# Computed values of densities of states near the Fermi level for crystals that contain niobium

The table lists the densities of states near the Fermi level of 8 crystals that contain niobium, as calculated with PBE in SIESTA 5.4.2. Before these calculations, the structures were relaxed with PBEsol. The mean atomic mass is not a result of the calculations, but follows directly from the formula.

| crystal | DOS within 0.2 eV of the Fermi level (states/eV per atom) | mean atomic mass (u) |
|---|---|---|
| YNbB4 (Pmmm) | 0.13 | 38 |
| Sr2NbSnO6 (I4/m) | 0.18 | 48 |
| TiNbSi4 (Amm2) | 0.41 | 42 |
| Nb2CN (Pmmn) | 0.41 | 53 |
| Hf2TiNbSi4 (Pmmm) | 0.52 | 76 |
| TiNbN2 (P-6m2) | 0.61 | 42 |
| Nb3W5 (R32) | 0.78 | 150 |
| Nb3Ge (Cu3Au type) | 0.88 | 88 |

The highest density of states near the Fermi level in the table belongs to Nb3Ge, at 0.88 states/eV per atom, and the lowest to YNbB4, at 0.13 states/eV per atom. On the whole, a higher density of states near the Fermi level goes together with a higher mean atomic mass in this table. One exception concerns TiNbN2 and Nb2CN. The density of states near the Fermi level is higher for TiNbN2 (0.61 states/eV per atom) than for Nb2CN (0.41 states/eV per atom), while the mean atomic mass of TiNbN2, at 42 u, is lower than that of Nb2CN, at 53 u.